# Crystals of space group C2 and their formation energy, density of states near the Fermi level, mean nearest-neighbour distance and density

For 8 crystals of space group C2, the table gives formation energy, density of states near the Fermi level, mean nearest-neighbour distance and density. The values come from PBE calculations run in the unnamed plane-wave code.

| crystal | formation energy (eV/atom) | DOS within 0.2 eV of the Fermi level (states/eV per atom) | mean nearest-neighbour distance (Å) | density (g/cm³) |
|---|---|---|---|---|
| CuAuSn4Bi4 | 0.02 | 0.5 | 2.889 | 9.3 |
| Ta3SiGe5 | -0.25 | 0.4 | 2.649 | 10.7 |
| ZrTiSi3Ge | -0.50 | 0.4 | 2.629 | 5.1 |
| Ti2Si3Ge | -0.50 | 0.4 | 2.568 | 4.8 |
| PdPt5Si3 | -0.71 | 0.3 | 2.483 | 13.6 |
| Fe3RuN | 0.22 | 0.9 | 1.902 | 8.2 |
| Co3RuN | 0.33 | 1.3 | 1.875 | 8.8 |
| AuB3O6 | -1.67 | 0.2 | 1.446 | 4.3 |

On the whole, formation energy follows density of states near the Fermi level: where the density of states near the Fermi level is higher, the formation energy tends to be higher.

Since PBE usually gives slightly larger volumes than measured, its densities are slightly too low.